Point defects in crystals that contain zirconium: distance to the site's neighbours, density of states near the Fermi level and change in volume per atom

Given below: distance to the site's neighbours, density of states near the Fermi level and change in volume per atom of 11 point defects in crystals that contain zirconium. All values were calculated with LDA, using CP2K.

| crystal | crystal structure | defect | mean distance to neighbours (Å) | DOS within 0.4 eV of the Fermi level (states/eV per atom) | change in volume (%) |
|---|---|---|---|---|---|
| Zr4Ge3Sn | P3m1 | 8.33% Sb, +2.4% biaxial strain in the (0001) plane | 2.8270 | 0.760 | 0.73 |
| ZrTiSi2 | Pmn2_1 | 6.25% Ge | 2.6415 | 0.351 | 0.39 |
| ZrTiN2 | Cmmm | 25% Sn | 2.1949 | 0.312 | 4.05 |
| Zr3Cu4Si2 | P-62m | 25% As | 2.4742 | 0.394 | 0.47 |
| Zr2Al4C5 | R-3m | 8.33% Cd | 2.2424 | 0.189 | 2.03 |
| ZrMo3Te8 | Pm | Bi-doped, cell of 24 atoms | 2.9021 | 0.485 | 0.48 |
| MgZrCu2C2 | P4/mmm | 25% N | 1.8734 | 0.385 | −1.50 |
| ZrNi2 | cubic Laves | 25% Sc | 2.8380 | 0.892 | −0.84 |
| ZrTeSe | P-6m2 | As-doped, cell of 24 atoms | 2.6050 | 0.452 | 2.48 |
| ZrTiSe4 | P2/m | 6.25% Bi, −1.5% biaxial strain in the (100) plane | 2.9439 | 0.409 | 1.58 |
| Zr2CuSb3 | P-4m2 | As-doped, cell of 24 atoms | 2.7562 | 0.536 | −1.47 |

Range of the density of states near the Fermi level: from 0.189 states/eV per atom for Zr2Al4C5 with 8.33% Cd to 0.892 states/eV per atom for ZrNi2 with 25% Sc. Crystals with a larger distance to the site's neighbours mostly have a higher density of states near the Fermi level as well. ZrTiSe4 with 6.25% Bi and Zr4Ge3Sn with 8.33% Sb go against this. ZrTiSe4 with 6.25% Bi has the larger distance to the site's neighbours (2.9439 Å against 2.8270 Å), yet its density of states near the Fermi level is lower: 0.409 states/eV per atom against 0.760 states/eV per atom.